### Calculated density and volume per atom for crystals that contain aluminium

The table below lists the density and volume per atom of 12 crystals that contain aluminium, all calculated with SevenNet-0 in SevenNet 0.13.0.

| crystal | structure | density (g/cm³) | volume per atom (Å³) |
|---|---|---|---|
| Al2B2SbAsP2 | Cm | 3.816 | 18.18 |
| AlGa3Te2Se2S2 | P1 | 4.134 | 28.66 |
| Ba3Al3SiGe2 | R32 | 4.295 | 28.63 |
| Al2In3Sb5 | Imm2 | 4.928 | 33.94 |
| Al3AuAs2Se2 | P-4m2 | 5.003 | 24.30 |
| Sc2AlIn2N5 | Imm2 | 5.952 | 11.62 |
| LuAl3O6 | R3 | 5.999 | 9.74 |
| LaLuYAlO6 | R3 | 6.423 | 13.59 |
| ZnCrAlFe | P4mm | 6.501 | 12.78 |
| AlNi2As | Pmc2_1 | 6.760 | 13.47 |
| BaNb2Al2Pb3O12 | I4mm | 7.697 | 12.84 |
| AlBiO3 | R3c | 8.315 | 11.34 |

If we compare the density with the volume per atom, the one generally rises as the other falls, though not in every case. One exception is BaNb2Al2Pb3O12 compared with LuAl3O6. Although the density of BaNb2Al2Pb3O12 is higher, at 7.697 g/cm³ against 5.999 g/cm³, its volume per atom of 12.84 Å³ is larger than the 9.74 Å³ of LuAl3O6. That BaNb2Al2Pb3O12 is denser than LuAl3O6 despite its larger volume per atom follows from its heavier atoms. The mean atomic mass is 59.53 u for BaNb2Al2Pb3O12 and 35.19 u for LuAl3O6, and since density is mean atomic mass divided by volume per atom, this accounts for the difference. Another case runs against the tendency. Al2In3Sb5 has a higher density than Al2B2SbAsP2, 4.928 g/cm³ compared with 3.816 g/cm³, but its volume per atom of 33.94 Å³ is larger than the 18.18 Å³ found for Al2B2SbAsP2. Although Al2In3Sb5 has the larger volume per atom, it is the denser of the two. The reason is that its atoms are heavier on average, 100.72 u against 41.78 u for Al2B2SbAsP2, and density is the mean atomic mass divided by the volume per atom. Among the crystals, 4 contain oxygen. Their mean density is 7.108 g/cm³, whereas that of the others is 5.174 g/cm³. The highest density in the table belongs to AlBiO3, at 8.315 g/cm³, and the lowest to Al2B2SbAsP2, at 3.816 g/cm³.